This table gives calculated surface energy, electron affinity, ionisation energy and minimum direct gap for 16 films with (100) faces. The calculations used PBE and were run in CP2K.

| crystal | crystal structure | film | surface energy (J/m²) | electron affinity (eV) | ionisation energy (eV) | minimum direct gap (eV) |
|---|---|---|---|---|---|---|
| Ta2Nb3N5(100) | C2 | 5.2 Å | 3.06 | 3.2 | 3.37 | 0.2 |
| Si2GeSnC2(100) | I-4m2 | 3.5 Å | 0.74 | 3.6 | 3.85 | 0.2 |
| MgZnO2(100) | Pmmn | 7.6 Å | 1.79 | 4.3 | 4.75 | 0.5 |
| GaInN2(100) | Pmn2_1 | 10.2 Å | 1.21 | 4.7 | 5.50 | 0.8 |
| SnO2(100) | rutile | 12.1 Å | 1.09 | 7.2 | 8.11 | 0.9 |
| ZrSe2(100) | Pca2_1 | 10.0 Å | 0.67 | 3.3 | 4.16 | 1.0 |
| ZnGeN2(100) | Pna2_1 | 13.8 Å | 1.54 | 4.5 | 5.46 | 1.0 |
| HfSnO4(100) | Cmmm | 10.3 Å | 0.95 | 6.5 | 7.46 | 1.0 |
| Cd3TeSeS(100) | Imm2 | 8.9 Å | 0.24 | 4.3 | 5.45 | 1.2 |
| In2SeS(100) | Pmn2_1 | 4.1 Å | 0.18 | 4.5 | 5.66 | 1.3 |
| Sr2MgWO6(100) | I4/m | 11.3 Å | 1.29 | 3.4 | 5.42 | 2.1 |
| MgSiN2(100) | Pna2_1 | 10.6 Å | 1.94 | 2.7 | 4.83 | 2.2 |
| LaNbSi2O8(100) | I-4m2 | 7.0 Å | 0.40 | 4.8 | 7.24 | 2.5 |
| AlB2N3(100) | Imm2 | 8.2 Å | 1.72 | 3.2 | 5.64 | 2.6 |
| LaTaO4(100) | I-4m2 | 10.0 Å | 0.54 | 3.0 | 5.23 | 2.9 |
| CaTa2O6(100) | P4_2/mnm | 4.9 Å | 0.72 | 4.2 | 7.71 | 3.6 |

Crystals with a larger electron affinity generally have a higher ionisation energy as well. The tendency does not hold for MgZnO2(100) and AlB2N3(100): MgZnO2(100) has the larger electron affinity of the two, 4.3 eV against 3.2 eV, but its ionisation energy, 4.75 eV, is lower than that of AlB2N3(100), 5.64 eV. Taken as a group, the 3 crystals that contain tin average 5.8 eV in electron affinity. The others average 3.9 eV. The largest electron affinity belongs to SnO2(100) (7.2 eV), the smallest to MgSiN2(100) (2.7 eV).